Listed here are the gap between filled and empty levels, change in volume per atom and maximum atomic spin moment of 8 point defects in crystals that contain aluminium, as obtained from PBEsol calculations run in VASP.

```
crystal     crystal structure                      defect  gap between filled and empty levels (eV)  change in volume (%)  max. spin moment of an atom (μB)
ScAl2GaN4               P-42m  Pb-doped, cell of 32 atoms                                      0.00                   3.9                              0.13
Al2Fe                  I4/mmm                    11.1% Ag                                      0.00                   3.1                              0.28
Al2Ga2SiO8                 Cm                     12.5% N                                      0.29                   2.2                              0.53
Al2Se3                     R3  Sb-doped, cell of 40 atoms                                      0.00                   2.1                              0.07
YSc3Al2N6                  Cm                     8.33% C                                      0.14                   1.7                              0.30
YAlN2                    P3m1                     5.56% C                                      0.03                   0.7                              0.29
AlGaO3                     R3   N-doped, cell of 40 atoms                                      0.95                   0.4                              0.50
AlH6ClO4                 C2/c   S-doped, cell of 48 atoms                                      0.52                  -0.2                              0.51
```

The 3 crystals that contain oxygen have a mean gap between filled and empty levels of 0.59 eV. For the others, the mean is 0.03 eV. On the whole, a larger gap between filled and empty levels goes together with a larger maximum atomic spin moment in this table. The tendency does not hold for N-doped AlGaO3 and Al2Ga2SiO8 with 12.5% N. With 0.95 eV against 0.29 eV, N-doped AlGaO3 has the larger gap between filled and empty levels, but with 0.50 μB against 0.53 μB, its maximum atomic spin moment is smaller.